## Crystals of space group P4/mmm compared by volume per atom and density

For 8 crystals of space group P4/mmm we have calculated the volume per atom and density with PBEsol, using GPAW, and the results are collected in the following table.

```
crystal    volume per atom (Å³)  density (g/cm³)
CsKSn2Br6                 38.33              3.9
CsRbSn2I6                 46.57              4.3
HfTeH2                    20.46              6.3
Mn2CoAu                   13.64             11.1
LiGa2Pd                   14.24              7.4
LiAg                      15.17              6.3
GaP                       15.85              5.3
AuSn3                     25.42              9.0
```

The table suggests that the density generally runs against the volume per atom: crystals whose volume per atom is larger mostly have a density that is lower. The tendency does not hold for AuSn3 and LiAg. With a larger volume per atom (25.42 Å³ against 15.17 Å³), AuSn3 still has a higher density (9.0 g/cm³ against 6.3 g/cm³). The atoms of AuSn3 are heavier on average than those of LiAg, at 138.28 u against 57.41 u. Because density equals mean atomic mass divided by volume per atom, this is why AuSn3 is denser even though each of its atoms occupies more room.